The table lists 12 silicon-doped crystals. For each, the maximum gap near the Fermi level, distance to the site's neighbours and change in volume per atom come from PBE calculations run in VASP.

| crystal | crystal structure | defect | max. gap near the Fermi level (eV) | mean distance to neighbours (Å) | change in volume (%) |
|---|---|---|---|---|---|
| Al2GaN3 | Cm | Si-doped, cell of 36 atoms | 3.1 | 1.79 | 0.0 |
| ZnIn2GeO6 | R-3 | Si-doped, cell of 40 atoms | 1.2 | 1.84 | -1.7 |
| AlGa3P4 | P-4m2 | Si-doped, cell of 32 atoms | 1.3 | 2.41 | 0.5 |
| GaN | zinc blende | Si-doped, cell of 32 atoms | 1.6 | 1.80 | -0.1 |
| Zn2SnO4 | Imma | Si-doped, cell of 28 atoms | 1.0 | 1.86 | -4.2 |
| Al3Ga2InN6 | P3m1 | Si-doped, cell of 36 atoms | 0.6 | 1.81 | 0.1 |
| ScAlIn2N4 | P-42m | Si-doped, cell of 32 atoms | 1.3 | 1.80 | -0.3 |
| LuBO3 | R-3c | Si-doped, cell of 30 atoms | 2.7 | 1.65 | 2.1 |
| AlGaIn2N4 | P3m1 | Si-doped, cell of 32 atoms | 0.2 | 1.85 | -0.2 |
| AlGa2As3 | P3m1 | Si-doped, cell of 24 atoms | 0.3 | 2.44 | 0.6 |
| AlGa3As3P | Cm | Si-doped, cell of 32 atoms | 0.6 | 2.39 | 0.5 |
| GaAlN2 | I-42d | Si-doped, cell of 32 atoms | 2.7 | 1.79 | 0.0 |

In most cases, the crystal with the larger maximum gap near the Fermi level has the smaller distance to the site's neighbours. Not every pair follows the tendency. Si-doped AlGa3P4 has a larger maximum gap near the Fermi level than Si-doped Al3Ga2InN6 (1.3 eV against 0.6 eV), yet its distance to the site's neighbours of 2.41 Å is larger than the 1.81 Å of Si-doped Al3Ga2InN6. For the 6 crystals that contain nitrogen, the distance to the site's neighbours averages 1.81 Å. The remaining crystals average 2.10 Å. Of the crystals in the table, Si-doped AlGa2As3 has the largest distance to the site's neighbours, 2.44 Å, and Si-doped LuBO3 the smallest distance to the site's neighbours, 1.65 Å.